Calculated maximum gap near the Fermi level and outward shift of the neighbours for 7 phosphorus vacancies in crystals that contain phosphorus. Method PBEsol, program unnamed.

```
crystal,crystal structure,defect,max. gap near the Fermi level (eV),mean outward shift of neighbours (Å)
Al6GaP7,Cm,"P vacancy (site 1 of 7), cell of 41 atoms",1.21,-0.23
GaIn6P7,R3m,"P vacancy (site 1 of 7), cell of 41 atoms",0.29,-0.32
GaP,zinc blende,"P vacancy, cell of 31 atoms",0.86,-0.19
AlPO4,I-4,"P vacancy, −1% biaxial strain in the (001) plane, cell of 47 atoms",3.28,-0.22
Al5GaP6,Cm,"P vacancy (site 3 of 6), cell of 47 atoms",0.91,-0.23
Li6PBrO5,F-43m,"P vacancy, cell of 51 atoms",3.85,-0.14
Al5Ga3AsP7,R3m,"P vacancy (site 3 of 7), cell of 47 atoms",0.25,-0.18
```

No clear relation between maximum gap near the Fermi level and outward shift of the neighbours in this table. The largest maximum gap near the Fermi level belongs to the P vacancy in Li6PBrO5 (3.85 eV) and the smallest to the P vacancy in Al5Ga3AsP7 (0.25 eV).